**Maximum shift of a host atom and defect formation energy in point defects in crystals that contain germanium, computed values**

We ran MACE-MPA-0 calculations in MACE 0.3.16 for 12 point defects in crystals that contain germanium. The table shows the resulting maximum shift of a host atom and defect formation energy.

| crystal | crystal structure | defect | max. shift of a host atom (Å) | defect formation energy (eV) |
|---|---|---|---|---|
| Ge5Sn | P3m1 | Sn vacancy, cell of 23 atoms | 0.488 | 1.5 |
| Ti4Si7Ge | C2 | O interstitial, cell of 25 atoms | 0.256 | -1.3 |
| SiGe5N8 | Pm | Si-on-Ge antisite (site 2 of 5), cell of 28 atoms | 0.093 | -2.3 |
| TiCoGe | P-62m | B interstitial, cell of 28 atoms | 0.275 | 1.5 |
| Ge7Sn | Pmm2 | Sn-on-Ge antisite (site 1 of 7), cell of 32 atoms | 0.128 | 0.2 |
| Si5GeN8 | Cc | N vacancy (site 4 of 8), cell of 27 atoms | 0.100 | 4.6 |
| Si2GeC | P3m1 | Cu interstitial, cell of 33 atoms | 0.573 | 1.6 |
| Si5Ge3 | Cm | Ge vacancy (next to 1 Ge and 3 Si), cell of 31 atoms | 0.488 | 2.6 |
| Si9GeSn4 | R3m | O interstitial, cell of 43 atoms | 1.670 | -3.1 |
| GeSnO4 | Cmmm | Ge-on-Sn antisite, cell of 24 atoms | 0.132 | 0.2 |
| Ta10Si3Ge3 | Fmm2 | Ta vacancy (next to 2 Ge, 3 Si and 6 Ta), cell of 31 atoms | 0.358 | 2.7 |
| Mg2GeO4 | P-3m1 | Li interstitial, cell of 29 atoms | 0.277 | -1.1 |

The O interstitial in Si9GeSn4 has the largest maximum shift of a host atom in the table, with 1.670 Å. The Si-on-Ge antisite in SiGe5N8 has the smallest maximum shift of a host atom, with 0.093 Å. Plot defect formation energy against maximum shift of a host atom for these crystals. The points show no clear pattern.

Each defect is neutral. Its energy counts atoms that are exchanged with the pure elements.